### Values of minimum direct gap and mean nearest-neighbour distance for crystals of space group P-3m1

For 13 crystals of space group P-3m1, the table gives the minimum direct gap and mean nearest-neighbour distance as calculated with PBE in Quantum ESPRESSO. The mean atomic mass is not a result of the calculations but follows from the formula.

```
crystal	mean atomic mass (u)	minimum direct gap (eV)	mean nearest-neighbour distance (Å)
Pb3Se2S	135.3	0.45	3.0589
Rb3BrCl2	67.9	4.55	3.4737
CaCd2P2	65.4	0.81	2.7077
NaLiTa2O4	57.0	1.67	2.1702
Ba3CaNb2O9	52.1	2.94	2.1913
V2Ag4O7	49.6	0.58	1.9151
Y2SO2	48.4	3.36	2.3946
YGa2N3	45.1	1.40	2.2265
Mg2ZnS3	35.0	2.12	2.5851
NaLiNb2O4	35.0	1.62	2.1707
Na2ScInO4	33.7	1.25	2.1437
Ca4Nb2O9	32.7	3.10	2.0870
Na2TiF6	23.1	4.86	2.0033
```

At the extremes of mean nearest-neighbour distance stand Rb3BrCl2 with 3.4737 Å and V2Ag4O7 with 1.9151 Å. On the whole, the mean atomic mass rises with the mean nearest-neighbour distance, though not in every case. The tendency does not hold for Mg2ZnS3 and NaLiTa2O4: the mean nearest-neighbour distance of Mg2ZnS3 is larger (2.5851 Å against 2.1702 Å), but its mean atomic mass, 35.0 u, is lower than that of NaLiTa2O4, 57.0 u. A further exception is NaLiNb2O4. Its mean nearest-neighbour distance of 2.1707 Å is larger than that of V2Ag4O7 (1.9151 Å), yet its mean atomic mass of 35.0 u is lower than the 49.6 u of V2Ag4O7.